I calculated the minimum direct gaps of 9 crystals of three elements with G0W0@PBE, using VASP 6.6.1, and the values are collected below. I used structures that had been relaxed beforehand with PBEsol. The mean atomic mass is not a calculated result but follows from the formula.

| crystal | minimum direct gap (eV) | mean atomic mass (u) |
|---|---|---|
| LiSbTe2 (R-3m) | 1.12 | 96.0 |
| Cu3AuO2 (R-3m) | 0.89 | 69.9 |
| Be4Te3Se (P-4m2) | 2.78 | 62.2 |
| Al5GaAs6 (Pmm2) | 1.93 | 54.5 |
| SiSnC2 (P-4m2) | 2.69 | 42.7 |
| Li5BiO (F-43m) | 0.59 | 37.1 |
| MgTiO3 (cubic perovskite) | 3.10 | 24.0 |
| ScAl3N4 (P3m1) | 4.50 | 22.7 |
| ScB3N4 (P-43m) | 4.57 | 16.7 |

As a tendency, the crystals whose mean atomic mass is higher have a smaller minimum direct gap. This does not hold for Be4Te3Se and Li5BiO. With 62.2 u against 37.1 u, Be4Te3Se has the higher mean atomic mass, yet its minimum direct gap is larger: 2.78 eV against 0.59 eV. The minimum direct gap ranges from 0.59 eV for Li5BiO to 4.57 eV for ScB3N4.